## A survey of Debye temperature and volume per atom in crystals that contain zirconium

The table below lists the calculated Debye temperature and volume per atom of 8 crystals that contain zirconium. All values were obtained with MACE-MPA-0 in MACE.

```
crystal                    elastic Debye temperature (K)  volume per atom (Å³)
ZrMnF6 (Fm-3m)                                     370.9                18.281
ZrZnB2O6 (R-3)                                     568.8                10.350
Zr3HfO8 (P2)                                       463.5                12.855
ZrHfN2 (P4/nmm)                                    510.2                11.957
Lu2Zr2O7 (Fd-3m)                                   480.9                12.986
ZrVN (Pmn2_1)                                      434.4                13.214
ZrTiC2 (P4/mmm)                                    793.3                11.921
ZrSnO3 (cubic perovskite)                          430.5                14.687
```

The largest volume per atom in the table belongs to ZrMnF6 (18.281 Å³), the smallest to ZrZnB2O6 (10.350 Å³). Where the volume per atom is larger, the Debye temperature is generally lower. One departure from the rule concerns Lu2Zr2O7 and Zr3HfO8. Although Lu2Zr2O7 has the larger volume per atom (12.986 Å³, compared with 12.855 Å³), its Debye temperature of 480.9 K is higher than the 463.5 K of Zr3HfO8. A close match in volume per atom does not guarantee a close match in Debye temperature. ZrHfN2 and ZrTiC2 lie at 11.957 Å³ and 11.921 Å³ in the one, yet at 510.2 K and 793.3 K in the other.